In the table that follows, 12 crystals of space group P3m1 that contain nitrogen are listed together with their volume per atom and density of states near the Fermi level. These values were not measured but calculated, with PBEsol in VASP. The mean atomic mass listed in the table followed from the formula alone, not from the calculations.

```
crystal,mean atomic mass (u),volume per atom (Å³),DOS within 0.2 eV of the Fermi level (states/eV per atom)
Ta3NbN2,110.6,13.27,0.387
Ta2WCN2,97.6,10.58,0.113
Hf2NbC2N,81.3,11.57,0.263
GaIn3As2N2,74.0,20.01,0.113
NbRuCN,55.0,10.43,0.612
Ga4AsN3,49.5,13.74,0.162
Al3SbAsN,48.6,19.83,0.229
ZrTiRuN3,47.0,10.15,0.385
ZrTiNbN3,45.7,10.53,0.399
NbCr2MoN4,43.6,9.06,0.491
AlAs2P2N,42.1,19.51,0.369
Ti2MnCN2,31.8,9.01,0.541
```

Among the crystals of the table, GaIn3As2N2 had the largest volume per atom, at 20.01 Å³, and Ti2MnCN2 the smallest, at 9.01 Å³. The volume per atom and the density of states near the Fermi level largely ran against each other: a larger volume per atom usually came with a lower density of states near the Fermi level. One exception was AlAs2P2N: its volume per atom was larger than that of Ta2WCN2 (19.51 Å³ against 10.58 Å³), yet its density of states near the Fermi level, 0.369 states/eV per atom, was higher than the 0.113 states/eV per atom of Ta2WCN2. The mean volume per atom was 18.27 Å³ for the 4 crystals that contain arsenic and 10.57 Å³ for the others. The crystals Ta2WCN2 and NbRuCN had nearly the same volume per atom, 10.58 Å³ and 10.43 Å³, but clearly different values of the density of states near the Fermi level: 0.113 states/eV per atom and 0.612 states/eV per atom. Calculations of this kind did not show whether all of these crystals could be made, and some of them existed only on paper.